### Computed density of states near the Fermi level and maximum atomic spin moment of single layers

revPBE calculations with GPAW were performed for 8 single layers, and the resulting density of states near the Fermi level and maximum atomic spin moment are given in the table. The crystal structures had been relaxed beforehand with PBE.

```
crystal    DOS within 0.2 eV of the Fermi level (states/eV per atom)  max. spin moment of an atom (μB)
CoNiTeSe                                                         0.9                              1.22
Fe2SbPSe6                                                        0.8                              0.91
V2SbPSe6                                                         0.8                              1.87
Hf2VS6                                                           0.5                              1.05
V2WS6                                                            0.5                              0.49
VSnSe3S                                                          0.5                              0.92
VWSe2S2                                                          0.4                              0.38
VMo2S6                                                           0.3                              0.35
```

A broad positive correlation between maximum atomic spin moment and density of states near the Fermi level is observed, with a larger maximum atomic spin moment mostly going together with a higher density of states near the Fermi level. One counterexample is found in Hf2VS6, whose maximum atomic spin moment is larger than that of Fe2SbPSe6 (1.05 μB against 0.91 μB) while its density of states near the Fermi level is lower (0.5 states/eV per atom against 0.8 states/eV per atom).